This table brings together 8 crystals of the Cu3Au type that contain aluminium and reports their lattice parameter a, maximum zone-centre phonon frequency without LO shift and density, which we compute with PBE in VASP.

| crystal | a (Å) | max. phonon at Γ, no LO shift (cm⁻¹) | density (g/cm³) |
|---|---|---|---|
| CrAl3 | 3.90 | 352.7 | 3.72 |
| AlPt3 | 3.92 | 206.3 | 16.92 |
| Al3Cu | 3.93 | 324.6 | 3.96 |
| AlMo3 | 3.96 | 327.8 | 8.39 |
| ZnAl3 | 4.02 | 290.0 | 3.74 |
| Al3Ag | 4.08 | 269.2 | 4.63 |
| ZrAl3 | 4.10 | 318.8 | 4.14 |
| ScAl3 | 4.11 | 328.5 | 3.02 |

AlPt3 has the highest density in the table, 16.92 g/cm³, and ScAl3 the lowest, 3.02 g/cm³. The maximum zone-centre phonon frequency without LO shift and the density mostly move in opposite directions in this table. AlMo3 and ZnAl3 run against this trend: AlMo3 has the higher maximum zone-centre phonon frequency without LO shift (327.8 cm⁻¹ against 290.0 cm⁻¹), yet its density is higher, 8.39 g/cm³ against 3.74 g/cm³.

As a rule, PBE overestimates volumes slightly and therefore underestimates densities slightly.